## Crystals that contain gallium: calculated density, density of states near the Fermi level and formation energy

I ran optB88-vdW calculations in SIESTA for 9 crystals that contain gallium and collected their density, density of states near the Fermi level and formation energy in the table below.

```
crystal            density (g/cm³)  DOS within 0.2 eV of the Fermi level (states/eV per atom)  formation energy (eV/atom)
Zr2GaC (P6_3/mmc)             6.38                                                        0.4                     −0.8479
La2GaCo2As (Imm2)             7.11                                                        0.9                     −0.5921
Ga2CO (P3m1)                  5.35                                                        0.1                     −0.5596
Ga3InSbP3 (Pmm2)              4.53                                                        0.0                     −0.2560
GaCo (CsCl type)              8.84                                                        0.7                     −0.1828
Ga3SbAsP3 (Cm)                4.42                                                        0.1                     −0.1145
MnGa (P4/mmm)                 7.69                                                        0.5                     −0.0544
GaInBi2 (P3m1)                6.75                                                        0.1                      0.0433
Ga3Ge2 (R-3m)                 5.73                                                        0.4                      0.1619
```

Sorting the table by density of states near the Fermi level puts most crystals in a similar order by density, so a higher density of states near the Fermi level usually means a higher density. Not every crystal fits. Compared with GaInBi2, Ga3Ge2 has a higher density of states near the Fermi level (0.4 states/eV per atom versus 0.1 states/eV per atom) but a lower density (5.73 g/cm³ versus 6.75 g/cm³). No crystal in the table exceeds GaCo in density (8.84 g/cm³), and none falls below Ga3SbAsP3 (4.42 g/cm³).